Using PBEsol in Quantum ESPRESSO 7.5, we calculated the formation energy, density and mean nearest-neighbour distance of 9 crystals that contain lead, which the table below summarizes. The mean atomic mass is not a calculated result but follows directly from the chemical formula.

```
crystal	formation energy (eV/atom)	density (g/cm³)	mean nearest-neighbour distance (Å)	mean atomic mass (u)
Si3PbC4 (R3m)	1.0518	5.73	1.866	42
BePb3SeS3 (R3m)	-0.4023	6.11	2.523	101
ZnPbSe2 (P3m1)	-0.4355	6.19	2.557	108
Pb4TeSeS2 (Fmm2)	-0.4537	7.93	2.930	137
Hg3PbF8 (Pm-3m)	-1.6484	8.98	2.425	80
BaSrPb2O6 (P4mm)	-1.7304	7.86	2.248	74
ZrSnPb2O6 (P4/mmm)	-1.9803	8.63	2.210	72
Zr2GePbO6 (P4/mmm)	-2.3047	6.66	2.219	56
Ba2Zr3NbPb2O12 (I4mm)	-2.8281	7.31	2.207	62
```

- Where the mean nearest-neighbour distance is larger, the mean atomic mass is usually higher too.
- Compared with ZrSnPb2O6, Zr2GePbO6 has a larger mean nearest-neighbour distance (2.219 Å against 2.210 Å) but a lower mean atomic mass (56 u against 72 u), contrary to the trend.
- The largest mean nearest-neighbour distance in the set belongs to Pb4TeSeS2, at 2.930 Å, while Si3PbC4 has the smallest mean nearest-neighbour distance, at 1.866 Å.